Crystals of space group C2/m: mean nearest-neighbour distance and maximum atomic spin moment

The table below lists the mean nearest-neighbour distance and maximum atomic spin moment of 12 crystals of space group C2/m, calculated with PBEsol in GPAW 26.7.0. Whether every crystal in the list can be made is not decided by such calculations. Some of them are purely hypothetical.

| crystal | mean nearest-neighbour distance (Å) | max. spin moment of an atom (μB) |
|---|---|---|
| Ta2MnSnO8 | 1.8780 | 4.321 |
| CuSnO3 | 1.9770 | 0.604 |
| NaZr2CoF11 | 2.0340 | 2.641 |
| Ti3Cr2N5 | 2.0499 | 1.978 |
| V3S4 | 2.3325 | 1.434 |
| Co3Cu2 | 2.4408 | 1.604 |
| FeCo4 | 2.4421 | 2.463 |
| Mn2CoIr | 2.4431 | 0.434 |
| V3Se4 | 2.4619 | 1.600 |
| Mn2SeS | 2.5396 | 3.938 |
| Zn4Fe3 | 2.5575 | 2.234 |
| LiFeAgTe2 | 2.6800 | 2.773 |

The maximum atomic spin moment is largest for Ta2MnSnO8 and smallest for Mn2CoIr, at 4.321 μB and 0.434 μB respectively. The mean nearest-neighbour distance and the maximum atomic spin moment show no clear relation in this table.